The table summarizes the outward shift of the neighbours, defect formation energy and maximum shift of a host atom computed for 9 point defects in crystals that contain gallium, using the PET-MAD-S 1.6 method as implemented in UPET.

| crystal | crystal structure | defect | mean outward shift of neighbours (Å) | defect formation energy (eV) | max. shift of a host atom (Å) |
|---|---|---|---|---|---|
| AlGa2As3 | P3m1 | Al-on-Ga antisite (site 2 of 4), cell of 36 atoms | 0.0 | −0.3 | 0.00 |
| AlGa2Sb3 | Imm2 | Ga-on-Al antisite, cell of 30 atoms | 0.0 | 0.0 | 0.01 |
| Al5Ga | C2/m | Al vacancy (site 3 of 3), cell of 35 atoms | 0.0 | 0.5 | 0.11 |
| Al3GaSbAs3 | R3m | As-on-Al antisite, cell of 32 atoms | 0.1 | 2.2 | 0.11 |
| Ga2SbAs | P-4m2 | Sb-on-As antisite, cell of 32 atoms | 0.1 | 0.4 | 0.13 |
| GaInN2 | P3m1 | N vacancy (next to 1 Ga and 3 In), cell of 35 atoms | −0.1 | 0.9 | 0.20 |
| Ga3SbAsP | P3m1 | Ga vacancy (next to 1 As and 3 Sb), cell of 23 atoms | −0.3 | 2.0 | 0.31 |
| Ga3In2Sb5 | C2 | In vacancy, cell of 29 atoms | −0.4 | 2.5 | 0.42 |
| Ga2AsN | P-4m2 | Ga vacancy, cell of 31 atoms | 0.3 | 1.6 | 0.49 |

Crystals with a larger maximum shift of a host atom tend to show a higher defect formation energy as well. An exception is provided by the N vacancy in GaInN2 and the As-on-Al antisite in Al3GaSbAs3: the N vacancy in GaInN2 has the larger maximum shift of a host atom (0.20 Å against 0.11 Å), yet its defect formation energy is lower (0.9 eV against 2.2 eV). With 2.5 eV, the defect formation energy of the In vacancy in Ga3In2Sb5 is the highest in the set. The lowest defect formation energy, −0.3 eV, is calculated for the Al-on-Ga antisite in AlGa2As3. The defect energies are calculated for neutral defects, with atoms exchanged with the pure elements.